**Calculated minimum direct gap and electron affinity across films with (010) faces**

For 10 films with (010) faces, the table gives the minimum direct gap and electron affinity that VASP 6.6.1 yields at the HSEsol level. The crystal structures stem from an earlier PBEsol relaxation.

```
crystal,crystal structure,film,minimum direct gap (eV),electron affinity (eV)
HfO2(010),P2_12_12,7.7 Å,3.216,1.571
InTe(010),C2/m,8.9 Å,1.157,4.357
RuP2(010),Pnnm,11.7 Å,1.226,4.896
NaAgH2F4(010),C2/m,5.3 Å,4.794,2.391
PbTe(010),–,"8 Å, Te at the surface",0.934,4.116
AgAuSe2(010),–,"8 Å, Ag at the surface",0.694,4.349
Ge2SeS(010),Cm,7.7 Å,1.347,3.989
AlGa2SbAs2(010),Imm2,6.2 Å,1.053,4.775
Ge2SnSe3(010),Cm,8.0 Å,1.342,3.907
HfTiO4(010),P2_1/m,7.7 Å,5.458,3.149
```

Crystals with a larger electron affinity mostly have a smaller minimum direct gap. RuP2(010) and PbTe(010) run against this tendency: RuP2(010) has the larger electron affinity of the two (4.896 eV against 4.116 eV), yet its minimum direct gap, 1.226 eV, is larger than that of PbTe(010), 0.934 eV. The electron affinity reaches its maximum for RuP2(010) (4.896 eV) and its minimum for HfO2(010) (1.571 eV).